## Mean nearest-neighbour distance and density computed for crystals of space group Imma

For 10 crystals of space group Imma, the table reports mean nearest-neighbour distance and density as obtained from calculations with MACE-MPA-0. These calculations were carried out in MACE 0.3.16. The column of mean atomic masses is derived from the formulas, not from the calculations.

```
crystal    mean atomic mass (u)  mean nearest-neighbour distance (Å)  density (g/cm³)
Si2Ge                      42.9                                2.385             3.35
TiSnS4                     49.1                                2.479             3.68
CaTiO3                     27.2                                2.044             3.92
VMnCoS4                    41.9                                2.281             4.27
CaMnSnO4                   39.7                                2.143             4.60
Sr2ZrHfP4                  71.1                                2.747             5.14
VCrSe4                     69.8                                2.505             5.45
AlInCdO4                   45.5                                2.024             6.02
HfSnSe4                   102.2                                2.713             6.09
InSn                      116.8                                3.377             7.09
```

In most cases, a higher mean atomic mass goes with a higher density. TiSnS4 runs against this tendency when compared with CaMnSnO4. Its mean atomic mass is higher, with 49.1 u as opposed to 39.7 u. Its density, however, is lower, with 3.68 g/cm³ as opposed to 4.60 g/cm³. The lower density of TiSnS4 follows from the room its atoms occupy. Its volume per atom is 22.179 Å³, against 14.325 Å³ for CaMnSnO4. The heavier atoms of TiSnS4 do not offset this. The density ranges from 3.35 g/cm³ for Si2Ge to 7.09 g/cm³ for InSn.